# Crystals with the hcp structure: density of states near the Fermi level, Fermi velocity, volume per atom and lattice parameter c

This entry collects 6 crystals with the hcp structure. For each one, the density of states near the Fermi level, Fermi velocity, volume per atom and lattice parameter c were calculated with PBEsol+SOC, and the runs were done in VASP.

| crystal | DOS within 0.2 eV of the Fermi level (states/eV per atom) | mean Fermi velocity (×10⁵ m/s) | volume per atom (Å³) | c (Å) |
|---|---|---|---|---|
| Ru | 0.796 | 6.5 | 13.321 | 4.24 |
| Ir | 1.156 | 4.9 | 14.185 | 4.42 |
| Ta | 1.290 | 4.7 | 18.106 | 5.07 |
| Pt | 1.587 | 3.3 | 15.151 | 4.68 |
| Zr | 1.020 | 3.3 | 22.464 | 5.12 |
| Sc | 1.913 | 2.4 | 23.640 | 5.08 |

As a rough rule in this set, the higher the density of states near the Fermi level, the lower the Fermi velocity, with some pairs breaking the pattern. Ta runs against this trend. Its density of states near the Fermi level is higher than that of Zr (1.290 states/eV per atom against 1.020 states/eV per atom), yet its Fermi velocity is higher (4.7 ×10⁵ m/s against 3.3 ×10⁵ m/s). The highest density of states near the Fermi level in the table belongs to Sc, at 1.913 states/eV per atom. At the other end, Ru has the lowest density of states near the Fermi level, at 0.796 states/eV per atom.